For 6 crystals of space group Cm, the effective electron mass, band gap and effective hole mass were computed with PBEsol. The program used was CP2K. The table summarises the results. Before these calculations were made, the structures were relaxed with r2SCAN. We should point out that the mean atomic mass is simply obtained from the formula and was not calculated.

```
crystal         electron mass (mₑ)  mean atomic mass (u)  band gap (eV)  hole mass (mₑ)
Cd3HgPb2Te4Se2               0.221                 135.0          0.733           0.462
ZnCd6Te6Se                   0.046                 113.2          0.474           0.117
MgCd6Te6Se                   0.060                 110.2          0.622           0.155
TaVMoO8                      1.152                  41.4          1.002           2.279
ZrHfSi2O8                    2.003                  37.8          4.444           3.228
ZrSi2GeO8                    0.554                  29.0          3.587           2.689
```

Every crystal occupies the same place in the order by band gap as in the order by effective hole mass. The 3 crystals that contain selenium have a mean effective hole mass of 0.245 mₑ, while the others have a mean of 2.732 mₑ. Of the crystals in the table, ZrHfSi2O8 has the largest effective hole mass, 3.228 mₑ, and ZnCd6Te6Se has the smallest, 0.117 mₑ. Band gaps calculated with PBEsol are usually smaller than measured ones.